# Calculated values of Drude plasma energy, density of states near the Fermi level and c-axis product of resistivity and mean free path across crystals of space group I4/mmm

This table summarises the Drude plasma energy, density of states near the Fermi level and c-axis product of resistivity and mean free path of 8 crystals of space group I4/mmm. Each value comes from an r2SCAN calculation run in the unnamed plane-wave code.

| crystal | Drude plasma energy (eV) | DOS within 0.2 eV of the Fermi level (states/eV per atom) | c-axis product of resistivity and mean free path (×10⁻¹⁶ Ω m²) |
|---|---|---|---|
| Zr2HfC3 | 3.11 | 0.1 | 31.68 |
| LuCu2Si2 | 4.84 | 0.2 | 18.78 |
| Ti3Cu2 | 3.85 | 1.0 | 15.99 |
| HfAl3 | 5.02 | 0.3 | 15.76 |
| LaNi2Si2 | 4.62 | 0.7 | 10.78 |
| InCuAg2 | 8.70 | 0.3 | 9.04 |
| W3Mo2 | 7.61 | 0.5 | 8.10 |
| InNi2Cu | 6.05 | 0.4 | 6.62 |

The c-axis product of resistivity and mean free path and the Drude plasma energy broadly move in opposite directions: crystals with a larger c-axis product of resistivity and mean free path mostly show a lower Drude plasma energy. InCuAg2 and InNi2Cu go against this tendency. InCuAg2 has the larger c-axis product of resistivity and mean free path (9.04 ×10⁻¹⁶ Ω m² against 6.62 ×10⁻¹⁶ Ω m²), yet its Drude plasma energy is higher (8.70 eV against 6.05 eV).